For 8 crystals that contain nitrogen I have put together the formation energy, density and volume per atom below. None of these numbers are measured. They come from PBEsol calculations run in VASP.

| crystal | structure | formation energy (eV/atom) | density (g/cm³) | volume per atom (Å³) |
|---|---|---|---|---|
| Ta5Mo3N8 | Amm2 | -0.9495 | 13.2 | 10.24 |
| Y5InN6 | C2/m | -1.5415 | 6.3 | 14.05 |
| MgGa2GeN4 | Pmm2 | -0.5924 | 5.2 | 11.63 |
| AlWN2 | P-6m2 | -0.5498 | 10.4 | 9.52 |
| YSc5N6 | C2/m | -2.0236 | 4.7 | 11.73 |
| Zr3Ti5N4 | Amm2 | -1.4161 | 5.9 | 13.43 |
| TaNbCN | P6_3mc | -0.9519 | 11.3 | 10.97 |
| Ta3BiN4O4 | Cm | -1.3986 | 8.5 | 14.15 |

Ta3BiN4O4 has the largest volume per atom in the table, at 14.15 Å³. The smallest volume per atom belongs to AlWN2, at 9.52 Å³. On the whole, the formation energy goes down as the volume per atom goes up: where the volume per atom is larger, the formation energy is mostly lower. The tendency does not hold for Ta3BiN4O4 and YSc5N6. Although Ta3BiN4O4 has a larger volume per atom (14.15 Å³ against 11.73 Å³), its formation energy (-1.3986 eV/atom) is higher than that of YSc5N6 (-2.0236 eV/atom). With a volume per atom of 11.63 Å³, MgGa2GeN4 is very close to YSc5N6 at 11.73 Å³. Even so, the formation energy of MgGa2GeN4 is -0.5924 eV/atom, clearly apart from the -2.0236 eV/atom of YSc5N6.